Results for crystals of three elements: minimum direct gaps

The table below lists the minimum direct gaps of 10 crystals of three elements, calculated with r2SCAN in the unnamed code. The geometries had been optimized with PBE prior to the calculations reported here. The mean atomic mass in the table is not a calculated result but follows directly from the chemical formula.

\begin{tabular}{lrrr}
\hline
crystal & structure & minimum direct gap (eV) & mean atomic mass (u) \\
\hline
AuAsO2 & R-3m & 1.93 & 76 \\
AlInAs2 & R3m & 0.66 & 73 \\
ZrHfO4 & Pmn2\_1 & 4.25 & 56 \\
HfMoO5 & I4mm & 1.32 & 51 \\
Zn6CdO7 & C2/m & 1.21 & 44 \\
SiSn3O8 & Pmmm & 1.50 & 43 \\
SnSeO5 & Pnma & 0.20 & 40 \\
AlGa5N6 & P31m & 2.52 & 38 \\
YSc7N8 & C2/m & 1.22 & 32 \\
Si3GeO8 & Pmm2 & 4.35 & 24 \\
\hline
\end{tabular}

Here the minimum direct gap varies without clear regard to the mean atomic mass.